For 11 films that contain nitrogen, the density of states near the Fermi level, surface energy and band gap were calculated with r2SCAN, using the unnamed code, and are listed in the table.

| crystal | crystal structure | film | DOS within 0.2 eV of the Fermi level (states/eV per atom) | surface energy (J/m²) | band gap (eV) |
|---|---|---|---|---|---|
| Hf3CN2(110) | I4/mmm | 6.9 Å | 0.215 | 1.716 | 0.0 |
| Ta6CN5(010) | Amm2 | 13.7 Å | 0.249 | 3.461 | 0.0 |
| HfTi2CN2(110) | I4/mmm | 8.8 Å | 0.286 | 1.365 | 0.0 |
| Ti2CN(110) | P4/mmm | 6.4 Å | 0.294 | 1.591 | 0.0 |
| Y4TaN5(110) | I4 | 21.1 Å | 0.321 | 1.878 | 0.0 |
| Zr3HfN4(100) | Imm2 | 6.3 Å | 0.513 | 2.533 | 0.0 |
| Hf2AlN(11-20) | P6_3/mmc | 7.9 Å | 0.517 | 2.161 | 0.0 |
| Ti2AlN(11-20) | P6_3/mmc | 7.5 Å | 0.602 | 2.396 | 0.0 |
| NbN(11-20) | WC type | 5.9 Å | 0.609 | 3.134 | 0.0 |
| Nb4CN(010) | P2_1/m | 7.8 Å | 0.721 | 2.974 | 0.0 |
| MgSc2N(11-20) | P6_3/mmc | 4.8 Å | 1.109 | 1.463 | 0.0 |

In this table, the surface energy and the density of states near the Fermi level show no clear relation to each other. The surface energy ranges from 1.365 J/m² for HfTi2CN2(110) to 3.461 J/m² for Ta6CN5(010).